## Computed maximum atomic spin moment and gap between filled and empty levels for a set of point defects in crystals that contain copper

For 13 point defects in crystals that contain copper, the maximum atomic spin moment and gap between filled and empty levels were calculated with r2SCAN+rVV10 using the unnamed code, and the results are given below. These calculations were performed on structures that had already been relaxed at the r2SCAN level.

| crystal | crystal structure | defect | max. spin moment of an atom (μB) | gap between filled and empty levels (eV) |
|---|---|---|---|---|
| MgCu2SiSe4 | Pmn2_1 | Sb-doped, cell of 32 atoms | 0.2 | 0.00 |
| AlCuO2 | P6_3/mmc | Br-doped, cell of 32 atoms | 0.2 | 0.00 |
| ZnCu2GeS4 | I-42m | 3.12% Cl | 0.2 | 0.34 |
| Cu2WP2Cl2 | – | P vacancy, sheet, cell of 27 atoms | 0.3 | 0.38 |
| CuPbAsO4 | P-1 | Cu-on-Pb antisite, cell of 28 atoms | 0.5 | 0.04 |
| CuPb2TeO6 | I4/m | P-doped, cell of 50 atoms | 0.6 | 0.04 |
| Nb2Cu3O8 | P-1 | N-doped, cell of 26 atoms | 0.7 | 0.36 |
| Cu2GeO4 | I4_1/amd | Ag-doped, cell of 28 atoms | 0.7 | 0.85 |
| Cu3PSe4 | Pmn2_1 | Co-doped, cell of 32 atoms | 1.9 | 0.20 |
| Cu2ZnSnSe4 | I-4 | 20% Cr | 2.9 | 0.14 |
| InCuSe2 | I-42d | 12.5% Fe | 2.9 | 0.00 |
| Cu2ZnSnS4 | I-4 | Cr-doped, cell of 32 atoms | 3.5 | 0.00 |
| CuSbS2 | Pnma | Cr-doped, cell of 32 atoms | 3.7 | 0.29 |

The average maximum atomic spin moment differs between the 5 crystals that contain oxygen (0.5 μB) and the rest of the table (1.9 μB). No clear relation between the gap between filled and empty levels and the maximum atomic spin moment is seen in this table.